**Computed band gap, density and volume per atom of crystals of space group Fm-3m**

For 11 crystals of space group Fm-3m, the band gap, density and volume per atom were calculated with PBEsol, using the unnamed code, and are given in the following table. The mean atomic mass given in the table is not a result of the calculations but follows directly from the chemical formula.

```
crystal    band gap (eV)  density (g/cm³)  mean atomic mass (u)  volume per atom (Å³)
Mn3Si               0.00              7.4                 48.22                  10.8
Cs2SnI6             0.00              4.9                127.33                  42.8
WGe2                0.00              9.9                109.70                  18.4
Ti3Si               0.00              4.8                 42.92                  15.0
MoTe2               0.00              8.3                117.05                  23.5
MnAl3               0.00              4.2                 33.97                  13.4
AlCu3               0.00              7.5                 54.41                  12.0
Be2C                1.08              2.5                 10.01                   6.7
Rb2TlRhF6           1.89              5.3                 59.22                  18.6
Na2GaTlF6           3.39              4.2                 43.41                  17.4
HfVF6               3.44              4.2                 42.93                  16.9
```

With respect to the volume per atom, the extremes are Cs2SnI6 at 42.8 Å³ and Be2C at 6.7 Å³. A higher mean atomic mass goes, as a rule, with a larger volume per atom. An exception is Mn3Si compared with Ti3Si. Although Mn3Si has the higher mean atomic mass, 48.22 u against 42.92 u, its volume per atom of 10.8 Å³ is smaller than the 15.0 Å³ of Ti3Si. The tendency is also violated by AlCu3 relative to HfVF6. With 54.41 u, the mean atomic mass of AlCu3 is higher than the 42.93 u of HfVF6, whereas the volume per atom of AlCu3 is smaller, at 12.0 Å³ against 16.9 Å³.

Calculations with PBEsol tend to yield band gaps below the measured ones.